### Exercise: comparing substitution energy and density of states near the Fermi level across point defects in crystals that contain sulfur

Let us work through a set of 11 point defects in crystals that contain sulfur. Their substitution energy and density of states near the Fermi level were calculated with the unnamed plane-wave code at the PBE level and are listed below.

| crystal | crystal structure | defect | substitution energy (eV) | DOS within 0.4 eV of the Fermi level (states/eV per atom) |
|---|---|---|---|---|
| La4Se3S | Pm-3m | I-doped, cell of 32 atoms | 1.962 | 0.64 |
| Ta2PdSe3S3 | – | Bi-doped, sheet, cell of 27 atoms | 1.390 | 0.22 |
| In2Te2S | Cm | Sn-doped, cell of 30 atoms | 0.873 | 0.19 |
| TaNbW2S8 | – | I-doped, sheet, cell of 36 atoms | 0.616 | 0.38 |
| Cu3Se2S | Cmcm | Cl-doped, cell of 36 atoms | 0.187 | 0.45 |
| In2Ni3S2 | R-3m | Al-doped, cell of 28 atoms | −0.012 | 0.48 |
| Co3Cu3Se2S4 | P3m1 | Zn-doped, cell of 36 atoms | −0.236 | 0.68 |
| Nb4PC2S | P-6m2 | B-doped, +2.4% biaxial strain in the (0001) plane, cell of 32 atoms | −0.313 | 0.38 |
| ReMoTe2S2 | Imm2 | Nb-doped, cell of 24 atoms | −0.422 | 0.47 |
| ZnSiCS | R3m | P-doped, cell of 28 atoms | −1.699 | 0.23 |
| FeCu2GeS4 | I-42m | Al-doped, cell of 32 atoms | −1.773 | 0.36 |

Reading down the density of states near the Fermi level column, Zn-doped Co3Cu3Se2S4 has the highest value at 0.68 states/eV per atom, and Sn-doped In2Te2S has the lowest at 0.19 states/eV per atom. The density of states near the Fermi level and the substitution energy do not seem to follow each other here in any clear way. Splitting the table helps here. The 4 crystals that contain selenium average 0.50 states/eV per atom in density of states near the Fermi level, while the rest average 0.36 states/eV per atom.

These are neutral defects, and the energies count atoms as exchanged with the pure elements.